### Calculated maximum shift of a host atom and outward shift of the neighbours of point defects in crystals that contain chromium

Calculations with PBEsol in Quantum ESPRESSO 7.5 give the maximum shift of a host atom and outward shift of the neighbours for each of the 14 point defects in crystals that contain chromium in the table.

```
crystal	crystal structure	defect	max. shift of a host atom (Å)	mean outward shift of neighbours (Å)
Cr2CoO4	spinel	Cr vacancy, cell of 27 atoms	0.244	0.20
Cr	bcc	Cr vacancy, cell of 31 atoms	0.026	-0.03
MgCrO4	Cmcm	Mg-on-Cr antisite, cell of 36 atoms	0.690	0.04
CrFeO3	R-3	Cr vacancy, cell of 39 atoms	0.205	0.18
CrCuS2	R3m	Cu vacancy, cell of 27 atoms	0.089	0.00
CrO2	P4_2/mnm	O vacancy, cell of 23 atoms	0.275	0.18
V2CrAuO7	C2	O vacancy (next to 1 Au, 1 Cr and 1 V), cell of 32 atoms	1.421	-0.36
NaCrO2	C2/m	Cr-on-Na antisite, cell of 32 atoms	0.041	-0.03
CrSi	P2_13	Cr vacancy, cell of 31 atoms	0.207	-0.04
NbCr2	cubic Laves	Nb vacancy, cell of 23 atoms	0.082	-0.04
Cr2CdSe4	spinel	Cr vacancy, cell of 27 atoms	0.091	0.07
CuCrO2	C2/m	Cu vacancy, cell of 31 atoms	0.096	0.06
La2CrFeO6	R-3	O vacancy, cell of 29 atoms	0.342	-0.06
LiTiCrO4	Imma	Cr vacancy, cell of 27 atoms	0.235	0.16
```

The outward shift of the neighbours does not rise or fall with the maximum shift of a host atom in any consistent manner here. Of the crystals in the table, the O vacancy in V2CrAuO7 has the largest maximum shift of a host atom (1.421 Å) and the Cr vacancy in Cr has the smallest maximum shift of a host atom (0.026 Å).